**Crystals that contain magnesium, calculated effective electron mass, effective hole mass and density**

The effective electron mass, effective hole mass and density below were calculated for 11 crystals that contain magnesium with PBEsol, using VASP.

```
crystal      structure  electron mass (mₑ)  hole mass (mₑ)  density (g/cm³)
MgZnCd2S2O2       Amm2                0.16             0.4              4.5
MgZnCd2Se4          Pm                0.10             0.3              5.0
Mg2Zn3HgO6          C2                0.17             0.5              5.9
Mg6P3BrCl2         R32                0.26             0.6              2.3
MgZnCd3Te5          Cm                0.09             0.2              5.4
La2MgTiO6          R-3                2.12             1.1              6.2
CsMgBi          P4/nmm                0.08             0.4              5.4
MgAg6Cl8         Fm-3m                0.28             0.7              5.0
Mg3ZnCd2Te6         Cm                0.11             0.3              4.8
MgZnCd2S4         Amm2                0.18             0.5              3.8
Mg3ZnCd2Se6         P1                0.13             0.4              4.4
```

Here effective electron mass says little about density.